### Data brief on crystals that contain cadmium: minimum direct gaps

I ran PBE calculations in GPAW on 13 crystals that contain cadmium, and the table below collects their minimum direct gaps. Mean atomic masses come from the chemical formulas and are not part of the computed results.

\begin{tabular}{lrr}
\hline
crystal & mean atomic mass (u) & minimum direct gap (eV) \\
\hline
Zn2CdO3 (Cmc2\_1) & 48.53 & 0.226 \\
La2CdTe4 (I-42d) & 128.66 & 0.528 \\
ZnCd2HgS4 (P3m1) & 77.38 & 0.656 \\
MgZnCdO3 (Imm2) & 41.68 & 0.777 \\
Zn2CdSe3 (Imm2) & 80.01 & 0.823 \\
MgCd5Se3S3 (P3m1) & 76.62 & 0.844 \\
Mg5Cd5Se8S2 (Cm) & 68.97 & 1.235 \\
Cd4PbSe5 (Imm2) & 105.17 & 1.364 \\
ZnCdH4 (Cmmm) & 30.30 & 1.442 \\
Cs4CdHgTe2 (R-3m) & 137.48 & 1.785 \\
K2CdAu4S4 (Ibam) & 100.61 & 2.111 \\
CdTiO3 (R3c) & 41.65 & 2.555 \\
HfCdO3 (C2/m) & 67.78 & 2.746 \\
\hline
\end{tabular}

Of all entries, HfCdO3 shows the largest minimum direct gap, 2.746 eV. At the other end is Zn2CdO3, with 0.226 eV. I find no clear link between the mean atomic mass and the minimum direct gap for these crystals. Mg5Cd5Se8S2 and HfCdO3 have nearly the same mean atomic mass (68.97 u and 67.78 u), but clearly different minimum direct gaps: 1.235 eV and 2.746 eV. The 5 crystals that contain zinc have a mean minimum direct gap of 0.785 eV. The others average 1.646 eV.